Calculated values of substitution energy and density of states near the Fermi level for 8 point defects in crystals that contain hafnium follow. Method: PBEsol. Program: VASP 6.6.1.

\begin{tabular}{lrrrr}
\hline
crystal & crystal structure & defect & substitution energy (eV) & DOS within 0.4 eV of the Fermi level (states/eV per atom) \\
\hline
HfTiSi4 & F222 & Ta-doped, cell of 36 atoms & -0.087 & 0.315 \\
HfNi2Si2 & I4/mmm & Co-doped, cell of 25 atoms & 0.135 & 0.557 \\
ZrHfSi2 & Amm2 & Ge-doped, cell of 24 atoms & 0.360 & 0.319 \\
HfTi3CN & Amm2 & W-doped, cell of 24 atoms & 0.547 & 0.527 \\
Hf2SiGeTe2 & P-4m2 & Ta-doped, cell of 24 atoms & 1.346 & 0.244 \\
ZrHfCN & P3m1 & Mo-doped, cell of 36 atoms & 2.033 & 0.314 \\
ZrHfN2 & P-6m2 & Na-doped, cell of 36 atoms & 3.391 & 0.256 \\
HfB2 & P6/mmm & Al-doped, +1.6\% biaxial strain in the (0001) plane, cell of 24 atoms & 3.688 & 0.090 \\
\hline
\end{tabular}

Of these crystals, Al-doped HfB2 has the highest substitution energy, at 3.688 eV, and Ta-doped HfTiSi4 the lowest substitution energy, at −0.087 eV. As a rule, the density of states near the Fermi level is lower where the substitution energy is higher. W-doped HfTi3CN is an exception: its substitution energy is higher than that of Ta-doped HfTiSi4 (0.547 eV against −0.087 eV), yet its density of states near the Fermi level is higher (0.527 states/eV per atom against 0.315 states/eV per atom). The 4 crystals that contain silicon have a mean substitution energy of 0.439 eV, the others one of 2.415 eV.